Calculated maximum atomic spin moment and change in volume per atom for a set of point defects in crystals that contain aluminium

The following table summarizes calculated maximum atomic spin moment and change in volume per atom for 8 point defects in crystals that contain aluminium. The calculations employed r2SCAN as implemented in VASP 6.6.1.

<table>
<tr><th>crystal</th><th>crystal structure</th><th>defect</th><th>max. spin moment of an atom (μB)</th><th>change in volume (%)</th></tr>
<tr><td>LuAlO3</td><td>R3c</td><td>25% Cd</td><td>0.110</td><td>12.4</td></tr>
<tr><td>Al4PN3</td><td>Pm</td><td>Si-doped, cell of 32 atoms</td><td>0.202</td><td>4.9</td></tr>
<tr><td>AlBO3</td><td>R-3c</td><td>Zn-doped, cell of 40 atoms</td><td>0.186</td><td>2.9</td></tr>
<tr><td>Al2InN3</td><td>Cmc2_1</td><td>Hg-doped, cell of 36 atoms</td><td>0.403</td><td>0.7</td></tr>
<tr><td>LaAlO3</td><td>Cmcm</td><td>Mg-doped, cell of 30 atoms</td><td>0.187</td><td>0.5</td></tr>
<tr><td>AlGaPN</td><td>Pmn2_1</td><td>25% Mn</td><td>3.678</td><td>−1.0</td></tr>
<tr><td>AlGaIn2As4</td><td>P-42m</td><td>Fe-doped, cell of 32 atoms</td><td>3.599</td><td>−1.5</td></tr>
<tr><td>AlFeBi2O6</td><td>R3</td><td>Ti-doped, cell of 40 atoms</td><td>4.080</td><td>−2.1</td></tr>
</table>

The data indicate an inverse tendency: where the maximum atomic spin moment is larger, the change in volume per atom is mostly smaller. A counterexample is given by Si-doped Al4PN3 and Zn-doped AlBO3. With a maximum atomic spin moment of 0.202 μB, Si-doped Al4PN3 exceeds Zn-doped AlBO3 (0.186 μB) in this respect, but its change in volume per atom, 4.9 %, is larger than the 2.9 % found for Zn-doped AlBO3. The largest maximum atomic spin moment in the table, 4.080 μB, belongs to Ti-doped AlFeBi2O6, and the smallest, 0.110 μB, to LuAlO3 with 25% Cd.